This table covers 7 crystals of space group P-6m2 that contain rhodium. The columns give mean nearest-neighbour distance and density, calculated with MACE-MPA-0 in MACE. The mean atomic mass is not a calculated result. It follows from the formula.

| crystal | mean nearest-neighbour distance (Å) | mean atomic mass (u) | density (g/cm³) |
|---|---|---|---|
| Rh6WMo | 2.7100 | 112.16 | 13.0 |
| Cu7Rh | 2.4020 | 68.47 | 8.3 |
| MgRh6P4 | 2.4204 | 69.61 | 8.2 |
| NiAgRh6 | 2.6833 | 98.00 | 11.5 |
| Co3Rh | 2.4908 | 69.93 | 9.7 |
| Co2Rh | 2.5145 | 73.59 | 9.9 |
| MnCoRh6 | 2.6603 | 91.42 | 11.1 |

Sorted by density, the crystals show a mostly rising mean nearest-neighbour distance. A crystal with a higher density usually has a larger mean nearest-neighbour distance. Compare Cu7Rh and MgRh6P4. For Cu7Rh, the density is 8.3 g/cm³, for MgRh6P4 it is 8.2 g/cm³. So the density of Cu7Rh is higher. But the mean nearest-neighbour distance of Cu7Rh, 2.4020 Å, is smaller than that of MgRh6P4, 2.4204 Å. Rh6WMo has the highest density in the table, 13.0 g/cm³. The lowest density belongs to MgRh6P4, with 8.2 g/cm³.